### Calculated minimum optical phonon frequency, effective electron mass and Young's modulus of crystals that contain phosphorus

The table collects the calculated minimum optical phonon frequency, effective electron mass and Young's modulus of 7 crystals that contain phosphorus, obtained with rev-vdW-DF2 as implemented in VASP.

\begin{tabular}{lrrrr}
\hline
crystal & structure & min. optical phonon at Γ (cm⁻¹) & electron mass (mₑ) & Young's modulus (GPa) \\
\hline
P2O3 & Fd-3m & 93.9 & 2.946 & 13 \\
AlSiPS & P3m1 & 93.3 & 0.500 & 57 \\
AlGePS & P3m1 & 78.4 & 0.468 & 57 \\
B3PN2 & Cm & 301.1 & 0.414 & 257 \\
GaBP2 & P-6m2 & -206.9 & 0.252 & 60 \\
InPO3 & R3m & 64.5 & 0.175 & 79 \\
Ag2PbPI & P3m1 & 34.6 & 0.152 & 41 \\
\hline
\end{tabular}

Values of the effective electron mass range from 0.152 mₑ for Ag2PbPI to 2.946 mₑ for P2O3. In most cases, the minimum optical phonon frequency is higher where the effective electron mass is larger. The tendency does not hold for AlSiPS and B3PN2. With an effective electron mass of 0.500 mₑ, AlSiPS exceeds B3PN2 (0.414 mₑ), but its minimum optical phonon frequency, 93.3 cm⁻¹, is lower than that of B3PN2, 301.1 cm⁻¹. In the table, negative phonon frequencies denote imaginary frequencies, which indicate that the structure is not stable in this form.